Crystals of three elements and their calculated Fermi velocity and maximum atomic spin moment

For 6 crystals of three elements, we calculated the Fermi velocity and maximum atomic spin moment with LDA, using GPAW. The results are collected in the table below. Prior to these calculations, the structures were relaxed with rev-vdW-DF2. The mean atomic mass is given for reference and follows from the formula, not from the calculations.

| crystal | mean Fermi velocity (×10⁵ m/s) | max. spin moment of an atom (μB) | mean atomic mass (u) |
|---|---|---|---|
| CdFeO2 (P4/mmm) | 3.328 | 2.8 | 50 |
| Mn2PBr (R3m) | 1.701 | 3.3 | 55 |
| Mn2PBr (P3m1) | 1.760 | 3.3 | 55 |
| Fe2AsI (P4mm) | 2.980 | 2.2 | 78 |
| Fe2TeSe (P4mm) | 2.402 | 1.6 | 80 |
| VGe2Bi (R3m) | 2.381 | 1.0 | 101 |

Crystals with a higher mean atomic mass tend to have a smaller maximum atomic spin moment, although the trend is not strict. Compared with CdFeO2, Mn2PBr (R3m) has a higher mean atomic mass (55 u versus 50 u) but a maximum atomic spin moment that is larger (3.3 μB versus 2.8 μB), contrary to the general tendency.